**Crystals that contain oxygen: band gaps**

We look at the band gaps of 7 crystals that contain oxygen. The numbers are calculated, not measured. The method is SCAN, and the program is VASP 6.6.1. The crystal structures were relaxed beforehand with PBEsol. The mean atomic mass is not a calculated result. It follows directly from the formula.

```
crystal	band gap (eV)	mean atomic mass (u)
WGe2SnO8 (Cmm2)	0.0	48
WMoO5 (Amm2)	0.0	51
TiNbO4 (P-4m2)	0.0	34
Zr2HfGeO8 (Pmm2)	1.5	47
Zr2SiGeO8 (Pm)	2.9	34
ZrTiO4 (P2/c)	3.3	34
CaMgC2O6 (R-3)	5.8	18
```

Look at the mean atomic mass and the band gap side by side. Where the mean atomic mass is higher, the band gap is mostly smaller. One exception is Zr2HfGeO8 against TiNbO4. Zr2HfGeO8 has the higher mean atomic mass (47 u against 34 u). Yet its band gap is larger: 1.5 eV against 0.0 eV.